The table below lists effective electron mass and effective hole mass for 8 single layers. All values were calculated with PBE in CP2K. Geometry relaxation was done with a different method, PBE+D3(BJ), before these calculations.

| crystal | electron mass (mₑ) | hole mass (mₑ) |
|---|---|---|
| Ta2BiPS4O4 | 0.66 | 2.6 |
| WMoO4 | 0.42 | 0.8 |
| W2SeS3 | 0.39 | 0.4 |
| PtSnSe2S2 | 0.50 | 0.4 |
| HfSn2Se6 | 0.40 | 0.3 |
| ZrHf3Se4S4 | 0.35 | 0.2 |
| HfSeS | 0.37 | 0.2 |
| ZrHf3Se7S | 0.30 | 0.2 |

In most cases, a larger effective hole mass goes with a larger effective electron mass. Compare WMoO4 and PtSnSe2S2. Effective hole mass: 0.8 mₑ and 0.4 mₑ. Effective electron mass: 0.42 mₑ and 0.50 mₑ. So WMoO4 has the larger effective hole mass but the smaller effective electron mass. Mean effective hole mass: 0.2 mₑ for the 4 crystals that contain hafnium, 1.1 mₑ for the rest.